The following values of mean nearest-neighbour distance and formation energy were obtained by calculation for 7 crystals that contain indium. All calculations used r2SCAN as implemented in VASP.

```json
[
  {"crystal": "InCu2BO4", "structure": "I-4", "mean nearest-neighbour distance (Å)": 1.71, "formation energy (eV/atom)": -1.3831},
  {"crystal": "ScAl2InN4", "structure": "Pm", "mean nearest-neighbour distance (Å)": 1.94, "formation energy (eV/atom)": -1.2849},
  {"crystal": "GaInN2", "structure": "I-42d", "mean nearest-neighbour distance (Å)": 2.01, "formation energy (eV/atom)": -0.3711},
  {"crystal": "In6As5N", "structure": "P3m1", "mean nearest-neighbour distance (Å)": 2.52, "formation energy (eV/atom)": -0.2167},
  {"crystal": "AlGaIn4Sb6", "structure": "Cm", "mean nearest-neighbour distance (Å)": 2.76, "formation energy (eV/atom)": -0.2301},
  {"crystal": "InPd3", "structure": "I4/mmm", "mean nearest-neighbour distance (Å)": 2.80, "formation energy (eV/atom)": -0.4987},
  {"crystal": "In3Ag2Sn", "structure": "C2/m", "mean nearest-neighbour distance (Å)": 3.01, "formation energy (eV/atom)": 0.0815}
]
```

As a tendency, the crystals whose formation energy is higher also show a larger mean nearest-neighbour distance. An exception is found in In6As5N and InPd3: the formation energy of In6As5N is higher (-0.2167 eV/atom against -0.4987 eV/atom), but its mean nearest-neighbour distance of 2.52 Å is smaller than the 2.80 Å of InPd3. Among these crystals the formation energy is highest for In3Ag2Sn (0.0815 eV/atom) and lowest for InCu2BO4 (-1.3831 eV/atom).